### Band gaps across crystals that contain oxygen

The numbers in this table are calculated, not measured: band gaps for 13 crystals that contain oxygen, from PBEsol runs in GPAW. Before these calculations, all structures had been relaxed with HSE06. The mean atomic mass doesn't depend on the calculations at all. It follows from the formula.

```
crystal            mean atomic mass (u)  band gap (eV)
TiO2 (rutile)                     26.62          1.790
NbAlO4 (P2_12_12)                 30.65          2.120
ZrTiO4 (Pmmm)                     33.85          1.844
SnSiO4 (F-43m)                    35.13          3.030
AlGaCu2O4 (P2/m)                  35.97          1.406
ZrO2 (rutile)                     41.07          3.373
SrMnWO6 (P312)                    46.93          1.608
SnO2 (I-42d)                      50.24          2.690
HfGeO4 (I4_1/a)                   52.52          4.181
TeO2 (P4_12_12)                   53.20          2.829
BiFeO3 (R3c)                      62.56          0.848
Ta2O5 (Cmmm)                      63.13          1.925
HfO2 (P2_1/c)                     70.16          3.842
```

The band gap runs from 0.848 eV for BiFeO3 up to 4.181 eV for HfGeO4. We see no clear connection between mean atomic mass and band gap for these crystals. For HfGeO4 and TeO2 the mean atomic mass is close, 52.52 u against 53.20 u. The band gap is not: 4.181 eV against 2.829 eV.

With PBEsol, calculated band gaps usually come out smaller than the measured values.